Crystals of space group R3m compared by bulk modulus, mean nearest-neighbour distance and elastic constant C11

For 9 crystals of space group R3m the table gives bulk modulus, mean nearest-neighbour distance and elastic constant C11, each value calculated at the PET-MAD-S 1.6 level with UPET.

| crystal | bulk modulus (GPa) | mean nearest-neighbour distance (Å) | C11 (GPa) |
|---|---|---|---|
| TiWC | 230 | 2.1030 | 404 |
| AlInB2P4 | 98 | 2.1185 | 160 |
| Si12Ge3Sn | 80 | 2.3806 | 150 |
| Al3Ga4As4P3 | 71 | 2.3994 | 136 |
| VAlGe2 | 65 | 2.4859 | 102 |
| Zn3Cd2SeS4 | 64 | 2.4066 | 99 |
| Ga6BSb7 | 53 | 2.5695 | 100 |
| Mg2Pb2As3P | 45 | 2.6118 | 78 |
| Na2Hf3Cl8 | 36 | 2.6399 | 79 |

Looking across the table, a higher bulk modulus tends to come with a smaller mean nearest-neighbour distance. Compare VAlGe2 with Zn3Cd2SeS4. The bulk modulus is higher for VAlGe2 (65 GPa against 64 GPa), but the mean nearest-neighbour distance of VAlGe2 is larger (2.4859 Å against 2.4066 Å). Of all the crystals here, the mean nearest-neighbour distance is largest for Na2Hf3Cl8 (2.6399 Å) and smallest for TiWC (2.1030 Å).